This file covers 8 crystals of space group P2_1 that contain sulfur. Their band gap, lattice parameter c and density are results of calculations with PBE in GPAW, not measured values.

| crystal | band gap (eV) | c (Å) | density (g/cm³) |
|---|---|---|---|
| SiGeS4 | 1.8 | 5.9561 | 2.49 |
| KAgGeS3 | 1.7 | 7.6281 | 3.28 |
| LiAgGeS3 | 1.5 | 6.9190 | 3.58 |
| Hf2S3O | 1.3 | 6.6007 | 6.78 |
| NaAgGeS3 | 1.3 | 7.2766 | 3.39 |
| ZrTiS4 | 0.4 | 6.3136 | 3.81 |
| Ni2TeCS2 | 0.0 | 6.0013 | 5.62 |
| CoAuAs2S2 | 0.0 | 5.9746 | 7.49 |

Across the table, the band gap mostly falls as the density rises, though not in every case. The tendency does not hold for Hf2S3O and ZrTiS4. Although the density of Hf2S3O is higher (6.78 g/cm³ compared with 3.81 g/cm³), its band gap, 1.3 eV, is larger than that of ZrTiS4, 0.4 eV. Within the table, the density is highest for CoAuAs2S2, at 7.49 g/cm³, and lowest for SiGeS4, at 2.49 g/cm³.

Band gaps calculated with PBE are usually smaller than measured ones.